# Density, minimum optical phonon frequency and volume per atom of crystals that contain cobalt

This table contains calculated values of density, minimum optical phonon frequency and volume per atom for 10 crystals that contain cobalt. The calculations used RPBE and were carried out in SIESTA.

| crystal | density (g/cm³) | min. optical phonon at Γ (cm⁻¹) | volume per atom (Å³) |
|---|---|---|---|
| Al4CoPt (I422) | 6.5 | 126.86 | 15.51 |
| Zr4Co4Sb3As (P-43m) | 7.6 | 99.87 | 18.84 |
| Al2Co (I4/mmm) | 4.8 | 231.37 | 13.00 |
| CoF2 (rutile) | 4.2 | 60.71 | 12.62 |
| CoSi (P2_13) | 6.5 | 191.94 | 11.07 |
| Hf2Co (antifluorite) | 11.5 | 152.20 | 20.09 |
| Al2Co (CdI2 type) | 4.7 | 59.94 | 13.22 |
| CoGe (P2_13) | 8.5 | 115.52 | 12.82 |
| Al2CoRh (P4/mmm) | 7.0 | 161.60 | 12.87 |
| CoAg (WC type) | 9.0 | 88.48 | 15.33 |

Minimum optical phonon frequency ranges from 59.94 cm⁻¹ for Al2Co (CdI2 type) to 231.37 cm⁻¹ for Al2Co (I4/mmm). In this set of crystals, density shows no clear dependence on minimum optical phonon frequency.